Table of surface energy, ionisation energy and band gap for films that contain mercury

We ran PBEsol calculations in VASP for 12 films that contain mercury, and the table gives their surface energy, ionisation energy and band gap.

| crystal | crystal structure | film | surface energy (J/m²) | ionisation energy (eV) | band gap (eV) |
|---|---|---|---|---|---|
| Zn2CdHgS4(010) | Cm | 7.9 Å | 0.30 | 6.0 | 1.79 |
| Mg2ZnHgSe4(010) | Cm | 8.4 Å | 0.33 | 6.0 | 1.81 |
| MgBeHgS3(11-20) | P3m1 | 3.9 Å | 0.24 | 6.0 | 2.48 |
| MgHg4S5(100) | I-4m2 | 8.3 Å | 0.29 | 5.7 | 0.94 |
| Zn2HgSe3(100) | Imm2 | 8.2 Å | 0.31 | 5.6 | 1.29 |
| CdHgTeSe(11-20) | P3m1 | 4.5 Å | 0.16 | 5.5 | 1.76 |
| ZnHgSe2(11-20) | R3m | 10.4 Å | 0.24 | 5.5 | 0.86 |
| Hg2SeS(010) | Cm | 10.6 Å | 0.17 | 5.5 | 0.70 |
| ZnHgTeSe(11-20) | R3m | 4.3 Å | 0.21 | 5.4 | 1.60 |
| Be3HgSe2S2(11-20) | R3m | 9.1 Å | 0.17 | 5.3 | 1.37 |
| Hg2TeSe(110) | Pmc2_1 | 7.8 Å | 0.14 | 5.1 | 0.61 |
| Cd2Hg3Te3Se2(100) | Imm2 | 6.8 Å | 0.24 | 5.0 | 0.81 |

Crystals with a higher ionisation energy mostly have a larger band gap as well. Compare MgHg4S5(100) with CdHgTeSe(11-20). With 5.7 eV, MgHg4S5(100) has a higher ionisation energy than CdHgTeSe(11-20) (5.5 eV), and still its band gap of 0.94 eV is smaller than that of CdHgTeSe(11-20), which is 1.76 eV. The same happens for ZnHgSe2(11-20) and Be3HgSe2S2(11-20). Although ZnHgSe2(11-20) has the higher ionisation energy of the two (5.5 eV for ZnHgSe2(11-20), 5.3 eV for Be3HgSe2S2(11-20)), its band gap is smaller, with 0.86 eV against 1.37 eV for Be3HgSe2S2(11-20). Averaged over the 3 crystals that contain magnesium, the band gap is 1.74 eV, against 1.20 eV for the rest.